# Point defects in crystals that contain zirconium: defect formation energy, outward shift of the neighbours and maximum shift of a host atom

Below are the defect formation energy, outward shift of the neighbours and maximum shift of a host atom of 17 point defects in crystals that contain zirconium. The calculations used PBEsol as implemented in Quantum ESPRESSO 7.5.

| crystal | crystal structure | defect | defect formation energy (eV) | mean outward shift of neighbours (Å) | max. shift of a host atom (Å) |
|---|---|---|---|---|---|
| ZrHfO4 | I4_1md | Hf vacancy, cell of 23 atoms | 16.13 | 0.34 | 0.892 |
| Zr3Si3N8 | R3 | N vacancy (next to 2 Si), cell of 27 atoms | 3.75 | 0.08 | 0.311 |
| Zr2SeC | R-3m | Se-on-C antisite, cell of 28 atoms | 1.11 | 0.24 | 0.250 |
| Ba3ZrRu2O9 | P6_3/mmc | O vacancy (next to 2 Ru), cell of 29 atoms | 3.69 | -0.08 | 0.168 |
| ZrTiC2 | R-3m | Ti vacancy, cell of 27 atoms | 9.29 | 0.11 | 0.115 |
| Zr2Hf2C3 | R3m | Hf vacancy (site 1 of 2), cell of 27 atoms | 8.33 | 0.09 | 0.108 |
| Zr2Ti2CN3 | R3m | N vacancy (next to 6 Ti), cell of 31 atoms | 2.68 | 0.09 | 0.103 |
| Zr2CN | R-3m | C vacancy, cell of 27 atoms | 1.50 | 0.09 | 0.095 |
| ZrN | rock salt | Zr vacancy, cell of 53 atoms | -0.39 | 0.08 | 0.081 |
| Ba2ZrTiO6 | Fm-3m | Ba vacancy, cell of 29 atoms | 8.95 | 0.05 | 0.075 |
| Zr3Cu4Si2 | P-62m | Si vacancy, cell of 26 atoms | 3.58 | 0.06 | 0.063 |
| Zr3Sn | Pm-3n | Zr-on-Sn antisite, cell of 32 atoms | -0.34 | -0.03 | 0.050 |
| Zr3HfN4 | R-3m | Zr-on-Hf antisite, cell of 32 atoms | -0.01 | 0.03 | 0.031 |
| ZrMo2 | cubic Laves | Zr vacancy, cell of 23 atoms | 5.29 | -0.01 | 0.028 |
| Zr3CN2 | P-3m1 | N-on-C antisite, cell of 24 atoms | -2.01 | 0.01 | 0.021 |
| Zr3HfC3N | R3m | Hf-on-Zr antisite (site 1 of 3), cell of 32 atoms | -0.16 | -0.01 | 0.013 |
| ZrPd3 | Cu3Au type | Zr vacancy, cell of 31 atoms | -0.14 | -0.01 | 0.010 |

The outward shift of the neighbours is largest for the Hf vacancy in ZrHfO4, at 0.34 Å, and smallest for the O vacancy in Ba3ZrRu2O9, at -0.08 Å. Compared pair by pair, the crystal whose maximum shift of a host atom is larger usually has the larger outward shift of the neighbours too. The O vacancy in Ba3ZrRu2O9 and the Si vacancy in Zr3Cu4Si2 go against this tendency. The O vacancy in Ba3ZrRu2O9 has the larger maximum shift of a host atom (0.168 Å against 0.063 Å), yet its outward shift of the neighbours is smaller: -0.08 Å against 0.06 Å. All defects here are neutral, and their energies are for atoms exchanged with the pure elements.